We calculate the ionisation energy, band gap and electron affinity of 11 films with (100) faces with PBE in Quantum ESPRESSO 7.5, and the following table reports the results.

```
crystal,crystal structure,film,ionisation energy (eV),band gap (eV),electron affinity (eV)
Ga2In3As5(100),I-4m2,6.4 Å,4.9,0.376,4.480
Al2InP3(100),Imm2,8.0 Å,5.6,1.504,4.115
TiO2(100),–,"14 Å, O at the surface",7.6,2.224,5.339
SnSiO4(100),I-4,8.0 Å,8.4,2.982,5.372
Mg3ZnO4(100),I4/mmm,6.4 Å,4.9,2.283,2.567
TiGeO4(100),Cmmm,13.0 Å,7.6,1.649,5.968
AlIn4P5(100),I-4,9.3 Å,4.4,1.060,3.327
SiO2(100),P4_2/mnm,6.4 Å,8.7,4.579,4.160
Ga2In3P5(100),I-4m2,4.1 Å,5.3,1.382,3.943
Mg3PN(100),Pnma,8.9 Å,3.4,0.994,2.394
AlGaInN3(100),–,"10 Å, Ga at the surface",5.5,1.026,4.507
```

The band gap spans a range from 0.376 eV for Ga2In3As5(100) to 4.579 eV for SiO2(100). Crystals with a larger band gap mostly have a higher ionisation energy as well.

One exception concerns Mg3ZnO4(100) and Al2InP3(100): Mg3ZnO4(100) has the larger band gap, 2.283 eV compared with 1.504 eV, but its ionisation energy, 4.9 eV, is lower than the 5.6 eV of Al2InP3(100). The 5 crystals that contain oxygen have a mean band gap of 2.743 eV, the others one of 1.057 eV.